# Table of maximum gap near the Fermi level and distance to the site's neighbours for gold-doped crystals that contain phosphorus

Listed below are the maximum gap near the Fermi level and distance to the site's neighbours of 8 gold-doped crystals that contain phosphorus. The numbers come from calculations with PBEsol as the method and the unnamed code as the code.

\begin{tabular}{lrrrr}
\hline
crystal & crystal structure & defect & max. gap near the Fermi level (eV) & mean distance to neighbours (Å) \\
\hline
ZnCdSi2P4 & I-4 & Au-doped, cell of 40 atoms & 1.084 & 2.4017 \\
Ti2AlPt2P & R3m & Au-doped, cell of 24 atoms & 0.665 & 2.6149 \\
SrCd2AsP & P4mm & Au-doped, cell of 30 atoms & 0.817 & 3.0685 \\
MgGeP2 & I-42d & Au-doped, cell of 40 atoms & 0.772 & 2.4282 \\
CdP2 & Pna2\_1 & Au-doped, cell of 24 atoms & 1.253 & 2.4404 \\
InP & zinc blende & Au-doped, cell of 32 atoms & 0.293 & 2.4058 \\
Cd2Si2As3P & C2 & Au-doped, cell of 32 atoms & 0.739 & 2.5101 \\
CdSiP2 & I-42d & Au-doped, cell of 40 atoms & 0.868 & 2.4282 \\
\hline
\end{tabular}

No crystal here exceeds Au-doped SrCd2AsP in distance to the site's neighbours, which reaches 3.0685 Å, and none falls below Au-doped ZnCdSi2P4, which comes to 2.4017 Å. Sorting by maximum gap near the Fermi level does not put the distance to the site's neighbours values into any recognisable order.